**On the ionisation energy, electron affinity, minimum direct gap and mean nearest-neighbour distance of single layers**

Listed below are the ionisation energy, electron affinity, minimum direct gap and mean nearest-neighbour distance of 11 single layers, each of them calculated at the rSCAN level with VASP.

| crystal | ionisation energy (eV) | electron affinity (eV) | minimum direct gap (eV) | mean nearest-neighbour distance (Å) |
|---|---|---|---|---|
| CuI | 4.98 | 2.38 | 2.59 | 2.649 |
| AlN | 5.62 | 2.22 | 4.11 | 1.791 |
| CuCl | 5.83 | 3.87 | 1.96 | 2.378 |
| AlP | 5.60 | 2.83 | 2.97 | 2.258 |
| SnI2 | 6.20 | 3.89 | 2.69 | 3.206 |
| TiS2 | 6.15 | 5.81 | 0.64 | 2.420 |
| HfS2 | 6.78 | 5.09 | 2.43 | 2.538 |
| PtS2 | 6.71 | 4.68 | 2.16 | 2.388 |
| InSe | 6.26 | 4.36 | 1.97 | 2.651 |
| WSe2 | 5.37 | 3.72 | 1.64 | 2.534 |
| CuBr | 5.47 | 3.46 | 2.01 | 2.501 |

Of all the crystals listed, HfS2 shows the highest ionisation energy (6.78 eV), while the lowest ionisation energy belongs to CuI (4.98 eV). There is a general tendency for the ionisation energy to increase along with the electron affinity: a larger electron affinity usually goes together with a higher ionisation energy. The comparison between WSe2 and AlN does not fit this picture. The electron affinity of WSe2 is 3.72 eV, larger than the 2.22 eV of AlN, but the ionisation energy of WSe2 is lower, at 5.37 eV compared with 5.62 eV. Likewise, TiS2 has a larger electron affinity than PtS2, with 5.81 eV as opposed to 4.68 eV, but its ionisation energy is lower: 6.15 eV for TiS2 and 6.71 eV for PtS2.